I calculated the birefringence and band gap of 13 crystals of four elements with r2SCAN+D3(BJ)-ATM. The program used was the unnamed code. The results are collected in the table.

```
crystal            birefringence, extraordinary less ordinary index  band gap (eV)
Sr2HfGeO6 (Fm-3m)                                            0.0000          5.393
BaSrZr2O6 (I-42m)                                            0.0210          4.078
CaAlAsO (P6_3mc)                                            -0.3764          2.534
YV2AlO8 (I-4)                                               -0.1422          2.439
Ti2SiGeO8 (I-4m2)                                           -0.0127          3.124
AlGaI6O18 (P3)                                              -0.0976          3.968
Hf2SiSnO8 (I-4m2)                                            0.1058          4.227
Sr2HfSnO6 (Fm-3m)                                            0.0000          4.927
Zr2SiGeO8 (I-4m2)                                            0.0681          5.265
Sr2HfSiO6 (Fm-3m)                                            0.0000          4.928
Sr2TaAlO6 (Fm-3m)                                            0.0000          4.194
HfZn2SnO6 (R3)                                              -0.1066          3.110
Sr2NbAlO6 (Fm-3m)                                            0.0000          3.508
```

- The band gap and the birefringence seem to rise together. There may be exceptions to this.
- One exception can be seen when Sr2HfGeO6 is compared with Hf2SiSnO8. Sr2HfGeO6 has the larger band gap, 5.393 eV against 4.227 eV. But its birefringence is lower, 0.0000 against 0.1058.
- Of all crystals in the table, Hf2SiSnO8 has the highest birefringence, at 0.1058. CaAlAsO has the lowest birefringence, at -0.3764.
- I split the table into two groups. The 5 crystals that contain aluminium have a mean birefringence of -0.1232. For the rest, the mean is 0.0095.